# Crystals that contain selenium: band gaps

What follows are the calculated band gaps of 6 crystals that contain selenium. The method was PBE, and the program was PySCF. The atomic positions and cells come from an earlier relaxation with LDA. The mean atomic mass is not a computed result. It follows directly from each formula.

| crystal | mean atomic mass (u) | band gap (eV) |
|---|---|---|
| CdHgSeS (P3m1) | 106.01 | 0.000 |
| LaSe (rock salt) | 108.94 | 0.000 |
| PbSe (rock salt) | 143.09 | 0.210 |
| In2Se3 (P6_1) | 93.31 | 1.068 |
| Zn4SeS3 (P3m1) | 54.58 | 1.827 |
| K2Se (antifluorite) | 52.39 | 2.438 |

The band gap and the mean atomic mass mostly pull in opposite directions. A larger band gap usually comes with a lower mean atomic mass. PbSe and CdHgSeS break the pattern. The band gap of PbSe, 0.210 eV, is larger than the 0.000 eV of CdHgSeS. Even so, its mean atomic mass is higher: 143.09 u against 106.01 u.